## Density, lattice parameter a and density of states near the Fermi level for crystals of the CsCl type that contain rhodium

We calculated the density, lattice parameter a and density of states near the Fermi level of 6 crystals of the CsCl type that contain rhodium. The method was r2SCAN, and the program was the unnamed code. The results are in the table. Unlike the other columns, the mean atomic mass was not computed. It was derived from the formula.

| crystal | mean atomic mass (u) | density (g/cm³) | a (Å) | DOS within 0.2 eV of the Fermi level (states/eV per atom) |
|---|---|---|---|---|
| TiRh | 75.4 | 8.48 | 3.091 | 1.384 |
| VRh | 76.9 | 9.17 | 3.031 | 1.126 |
| ZrRh | 97.1 | 9.14 | 3.279 | 0.878 |
| InRh | 108.9 | 10.99 | 3.204 | 0.522 |
| MgRh | 63.6 | 7.16 | 3.090 | 0.489 |
| AlRh | 64.9 | 8.17 | 2.978 | 0.237 |

A larger lattice parameter a generally went with a higher mean atomic mass. This was a tendency, not a strict rule. Compare TiRh with VRh. The lattice parameter a of TiRh was 3.091 Å, that of VRh was 3.031 Å. The mean atomic mass came to 75.4 u and 76.9 u. So the mean atomic mass of TiRh was lower, against the tendency. ZrRh had the largest lattice parameter a in the table, 3.279 Å. AlRh had the smallest, 2.978 Å.